For 8 crystals of space group Pnma, band gaps were calculated with LDA in GPAW. The table sums up what came out. The crystal structures had been relaxed beforehand with r2SCAN+D3(BJ). The average atomic mass needs no calculation of this kind, since the formula fixes it.

| crystal | band gap (eV) | mean atomic mass (u) |
|---|---|---|
| ReTe2 | 0.000 | 147 |
| In2SeS | 0.429 | 85 |
| As2S3 | 1.002 | 49 |
| AsSI | 1.227 | 78 |
| SbSI | 1.490 | 94 |
| SbSCl | 1.496 | 63 |
| SbSBr | 1.563 | 78 |
| BiSCl | 1.677 | 92 |

Of all the crystals listed, BiSCl has the largest band gap (1.677 eV) and ReTe2 the smallest (0.000 eV). Knowing the band gap of a crystal here tells you little about its mean atomic mass. Taking the 3 crystals that contain antimony as one group, their mean band gap is 1.516 eV, while the rest of the table averages 0.867 eV.